Calculated maximum shift of a host atom, outward shift of the neighbours, maximum gap near the Fermi level and maximum atomic spin moment of scandium vacancies

Below are 12 scandium vacancies with their maximum shift of a host atom, outward shift of the neighbours, maximum gap near the Fermi level and maximum atomic spin moment. All values come from PBE calculations run in the unnamed code.

| crystal | crystal structure | defect | max. shift of a host atom (Å) | mean outward shift of neighbours (Å) | max. gap near the Fermi level (eV) | max. spin moment of an atom (μB) |
|---|---|---|---|---|---|---|
| LaSc2GaO6 | R3 | Sc vacancy (site 2 of 2), cell of 39 atoms | 0.39 | 0.3 | 4.06 | 0.30 |
| Sc3AlGa2N6 | Cm | Sc vacancy (site 1 of 3), cell of 35 atoms | 0.28 | 0.2 | 1.57 | 0.58 |
| Sc2O3 | C2/m | Sc vacancy (site 1 of 3), cell of 29 atoms | 0.30 | 0.2 | 3.10 | 0.61 |
| Y2Sc3N5 | I4/mmm | Sc vacancy (site 2 of 2), cell of 49 atoms | 0.29 | 0.2 | 0.31 | 0.14 |
| Sc3GaO6 | R-3 | Sc vacancy (site 2 of 2), cell of 39 atoms | 0.25 | 0.2 | 3.85 | 0.52 |
| ScGaO3 | Cm | Sc vacancy (6-fold site), cell of 29 atoms | 0.45 | 0.2 | 2.86 | 0.53 |
| ScInO3 | R32 | Sc vacancy, cell of 39 atoms | 0.32 | 0.2 | 2.69 | 0.43 |
| Sc2ZnGeO6 | R3 | Sc vacancy (site 2 of 2), cell of 39 atoms | 1.51 | 0.1 | 2.54 | 0.46 |
| ScN | rock salt | Sc vacancy, cell of 31 atoms | 0.13 | 0.1 | 0.40 | 0.10 |
| YSc2Al2InN6 | P1 | Sc vacancy (site 2 of 2), cell of 35 atoms | 0.50 | 0.3 | 1.89 | 0.51 |
| Sc2P3H3O9 | P6_3/m | Sc vacancy, cell of 33 atoms | 0.66 | 0.4 | 4.22 | 0.37 |
| ScAlN2 | Pmn2_1 | Sc vacancy, cell of 31 atoms | 0.27 | 0.2 | 2.02 | 0.52 |

The largest maximum atomic spin moment in the table belongs to the Sc vacancy in Sc2O3 (0.61 μB), the smallest to the Sc vacancy in ScN (0.10 μB). No clear trend connects the maximum atomic spin moment with the maximum gap near the Fermi level here. Similar maximum atomic spin moments do not imply similar maximum gaps near the Fermi level: the Sc vacancy in Sc3GaO6 and the Sc vacancy in YSc2Al2InN6 have maximum atomic spin moments of 0.52 μB and 0.51 μB but maximum gaps near the Fermi level of 3.85 eV and 1.89 eV. Among the 3 crystals that contain aluminium, the maximum atomic spin moment averages 0.54 μB. The other crystals average 0.38 μB.